## Table of lattice parameter a, density and formation energy for crystals of space group P3m1 that contain carbon

The table below lists the lattice parameter a, density and formation energy of 10 crystals of space group P3m1 that contain carbon, as I calculated them with PET-OMAD-S in UPET 0.3.1. The mean atomic mass in the table is not a calculated result. It follows from the formula.

| crystal | a (Å) | mean atomic mass (u) | density (g/cm³) | formation energy (eV/atom) |
|---|---|---|---|---|
| SiGe5C2 | 3.545 | 51.9 | 5.227 | 0.475 |
| TiGeSnC | 3.383 | 62.8 | 5.736 | 0.448 |
| ZrSi7Ge4C4 | 3.212 | 39.1 | 4.422 | 0.187 |
| Si2C | 3.185 | 22.7 | 2.971 | 0.186 |
| NbWSi2C4 | 3.145 | 47.6 | 6.700 | 0.126 |
| Si5SnC6 | 3.156 | 27.6 | 4.084 | -0.005 |
| Zr3Nb3C4 | 3.217 | 60.0 | 6.974 | -0.588 |
| TaNbC | 3.104 | 95.3 | 11.540 | -0.601 |
| Ti3Nb3C4 | 3.093 | 47.0 | 6.198 | -0.613 |
| Ta2Nb2CN | 3.095 | 95.6 | 11.790 | -0.784 |

The lattice parameter a of SiGe5C2, 3.545 Å, is the largest in the table, and that of Ti3Nb3C4, 3.093 Å, is the smallest. Where the lattice parameter a is larger, the formation energy tends to be higher too. One deviation concerns Zr3Nb3C4 and Si2C: with 3.217 Å against 3.185 Å, Zr3Nb3C4 has the larger lattice parameter a, yet its formation energy, -0.588 eV/atom, is lower than the 0.186 eV/atom of Si2C. In lattice parameter a, ZrSi7Ge4C4 and Zr3Nb3C4 are almost equal, at 3.212 Å and 3.217 Å. In formation energy they are not, at 0.187 eV/atom and -0.588 eV/atom. Separating out the 3 crystals that contain germanium gives a mean lattice parameter a of 3.380 Å for them and 3.142 Å for the rest.

Calculations of this kind do not show whether all of these crystals can be made, and some of them exist only on paper.